The table that follows reports the outward shift of the neighbours, defect formation energy and maximum shift of a host atom of 9 nitrogen vacancies, each calculated with SevenNet-0+D3(BJ) in SevenNet.

| crystal | crystal structure | defect | mean outward shift of neighbours (Å) | defect formation energy (eV) | max. shift of a host atom (Å) |
|---|---|---|---|---|---|
| Al2PN | R3m | N vacancy, cell of 27 atoms | −0.032 | 3.95 | 0.339 |
| Si2GeSn3N8 | Imm2 | N vacancy (next to 1 Ge, 1 Si and 2 Sn), cell of 27 atoms | 0.013 | 0.96 | 0.307 |
| Si3Ge3N8 | Imm2 | N vacancy (site 3 of 4), cell of 27 atoms | 0.010 | 3.47 | 0.234 |
| Al2GaInN4 | Cm | N vacancy (site 8 of 8), cell of 31 atoms | −0.053 | 3.21 | 0.286 |
| Sc2InN3 | I4/mmm | N vacancy (next to 1 In and 5 Sc), cell of 29 atoms | 0.012 | 4.07 | 0.509 |
| AlGaPN | P3m1 | N vacancy (next to 4 Al), −1% biaxial strain in the (0001) plane, cell of 31 atoms | 0.063 | 4.54 | 0.143 |
| NaTaN2 | R-3m | N vacancy, cell of 27 atoms | 0.176 | 2.80 | 0.180 |
| MgGeN2 | P3m1 | N vacancy (next to 3 Ge and 1 Mg), +2% biaxial strain in the (0001) plane, cell of 35 atoms | −0.008 | 2.06 | 0.079 |
| Si3N4 | I-43d | N vacancy, cell of 27 atoms | −0.137 | 5.43 | 0.138 |

Sorting the crystals by outward shift of the neighbours brings no visible order to their maximum shift of a host atom. The maximum shift of a host atom ranges from 0.079 Å for the N vacancy in MgGeN2 up to 0.509 Å for the N vacancy in Sc2InN3.

The defects studied carry no charge, and their energies are for atoms exchanged with the pure elements.